Crystals with the cubic perovskite structure and their calculated minimum optical phonon frequency, density of states near the Fermi level, maximum zone-centre phonon frequency without LO shift and lattice parameter a

For 7 crystals with the cubic perovskite structure we calculated the minimum optical phonon frequency, density of states near the Fermi level, maximum zone-centre phonon frequency without LO shift and lattice parameter a with PBE in VASP, and the table collects the results.

| crystal | min. optical phonon at Γ (cm⁻¹) | DOS within 0.2 eV of the Fermi level (states/eV per atom) | max. phonon at Γ, no LO shift (cm⁻¹) | a (Å) |
|---|---|---|---|---|
| KBiO3 | 118.00 | 0.435 | 499 | 4.2792 |
| BaSnN3 | 115.51 | 1.202 | 605 | 4.2943 |
| TaCdO3 | 56.07 | 0.394 | 517 | 4.0285 |
| RbHgBr3 | 13.48 | 0.144 | 135 | 5.6476 |
| CaMoO3 | −68.01 | 0.369 | 651 | 3.9566 |
| TaHgO3 | −110.50 | 0.311 | 451 | 4.0415 |
| AlInO3 | −298.81 | 0.261 | 759 | 3.7167 |

Of all the crystals here, RbHgBr3 has the largest lattice parameter a, at 5.6476 Å, and AlInO3 has the smallest, at 3.7167 Å. Roughly speaking, the crystals with the larger lattice parameter a are the ones with the lower maximum zone-centre phonon frequency without LO shift, though there are exceptions. Not every pair fits. For BaSnN3 the lattice parameter a is 4.2943 Å and for TaHgO3 it is 4.0415 Å, so BaSnN3 is ahead there. Its maximum zone-centre phonon frequency without LO shift, however, is higher: 605 cm⁻¹ for BaSnN3, 451 cm⁻¹ for TaHgO3.

Look at the signs first. Imaginary phonon frequencies get printed as negative numbers, so a minus sign in this table means the crystal isn't stable in this arrangement.